Crystals that contain iron and their calculated maximum zone-centre phonon frequency without LO shift, formation energy, shear modulus and density

Calculations with UPET at the PET-OMat-S level supply the maximum zone-centre phonon frequency without LO shift, formation energy, shear modulus and density of the 13 crystals that contain iron assembled in the table.

| crystal | max. phonon at Γ, no LO shift (cm⁻¹) | formation energy (eV/atom) | shear modulus (GPa) | density (g/cm³) |
|---|---|---|---|---|
| FeNi2Pt3 (Pmmm) | 232.62 | -0.15 | 83 | 15.476 |
| MnFeNi4Pt2 (P-4m2) | 248.48 | -0.21 | 89 | 12.200 |
| FeNi3Pt (I4mm) | 266.31 | -0.04 | 80 | 11.732 |
| AlFeNiIr (Pmmm) | 341.32 | -0.38 | 77 | 10.846 |
| In2FeCu4W (R-3m) | 198.87 | 0.36 | 30 | 10.175 |
| Mn2Zn4FePt (Pmmm) | 241.14 | -0.13 | 54 | 9.343 |
| Fe3Co2Pd (Cmmm) | 266.48 | 0.03 | 50 | 8.740 |
| MnFeNiPd (Ama2) | 263.63 | -0.03 | 25 | 8.736 |
| Cd2Fe3Ni3C2 (P4mm) | 609.88 | 0.06 | 68 | 8.533 |
| Mn3Fe3Sn2 (P4mm) | 255.24 | 0.10 | 56 | 8.384 |
| AlGa2Fe9 (I4/mmm) | 359.19 | -0.12 | 42 | 7.823 |
| FeAs4 (C2/c) | 290.21 | -0.11 | 63 | 6.379 |
| FeSi (P2_13) | 467.53 | -0.51 | 138 | 6.342 |

The highest shear modulus in the set belongs to FeSi (138 GPa), and the lowest to MnFeNiPd (25 GPa). In most of these crystals a higher formation energy is matched by a lower shear modulus, although this holds as a tendency rather than a rule. One pair that goes against it is Cd2Fe3Ni3C2 and AlGa2Fe9. Although Cd2Fe3Ni3C2 has the higher formation energy, 0.06 eV/atom compared with -0.12 eV/atom, its shear modulus of 68 GPa is higher than the 42 GPa of AlGa2Fe9.